Calculated outward shift of the neighbours, defect formation energy and maximum gap near the Fermi level of selenium vacancies

The table below lists the outward shift of the neighbours, defect formation energy and maximum gap near the Fermi level of 14 selenium vacancies. All values were calculated with PBEsol in the unnamed plane-wave code.

| crystal | crystal structure | defect | mean outward shift of neighbours (Å) | defect formation energy (eV) | max. gap near the Fermi level (eV) |
|---|---|---|---|---|---|
| Mg3Zn3SeS5 | P3m1 | Se vacancy, cell of 47 atoms | −0.248 | 3.55 | 1.5 |
| Ga2Se3 | I4_1md | Se vacancy (3-fold site), cell of 39 atoms | 0.083 | 1.03 | 1.4 |
| Zn6Se5S | P3m1 | Se vacancy (site 5 of 5), cell of 35 atoms | −0.318 | 3.50 | 1.4 |
| GaInTeSe | – | Se vacancy, sheet, cell of 35 atoms | −0.160 | 3.16 | 0.3 |
| MgSn2Pb2Se5 | Imm2 | Se vacancy (next to 4 Pb and 2 Sn), cell of 29 atoms | −0.131 | 1.99 | 0.4 |
| Sn2SeS3 | – | Se vacancy, sheet, cell of 35 atoms | 0.091 | 1.39 | 0.6 |
| ZnSe | R3m | Se vacancy (site 2 of 4), cell of 31 atoms | −0.261 | 3.58 | 1.2 |
| MgZn6Te2Se5 | R3m | Se vacancy (site 1 of 5), cell of 41 atoms | −0.034 | 3.53 | 0.3 |
| Cd6Se5S | R3 | Se vacancy (site 2 of 3), cell of 23 atoms | −0.317 | 2.75 | 1.1 |
| Zn3Cd3Te4Se2 | P3m1 | Se vacancy (next to 3 Cd and 1 Zn), cell of 35 atoms | −0.323 | 2.83 | 0.4 |
| WSeS | – | Se vacancy, sheet, cell of 35 atoms | −0.041 | 2.54 | 1.3 |
| Cd5TeSe2S2 | I-4m2 | Se vacancy, cell of 29 atoms | −0.360 | 2.66 | 0.8 |
| CdSe | Cmc2_1 | Se vacancy, −0.8% biaxial strain in the (11-20) plane, cell of 31 atoms | −0.338 | 1.48 | 1.3 |
| PtSnSe4 | – | Se vacancy (next to 1 Pt and 2 Sn), sheet, cell of 35 atoms | 0.114 | 1.52 | 0.6 |

Compare the Se vacancy in Zn6Se5S with the Se vacancy in Zn3Cd3Te4Se2. With an outward shift of the neighbours of −0.318 Å and −0.323 Å respectively, they are very close in this respect, whereas the maximum gap near the Fermi level is 1.4 eV for the Se vacancy in Zn6Se5S and 0.4 eV for the Se vacancy in Zn3Cd3Te4Se2. If we compare outward shift of the neighbours and maximum gap near the Fermi level, no consistent pattern emerges in this set. It is useful to divide the table into two groups. For the 4 crystals that contain tellurium, the mean maximum gap near the Fermi level is 0.5 eV. For the other crystals it is 1.1 eV.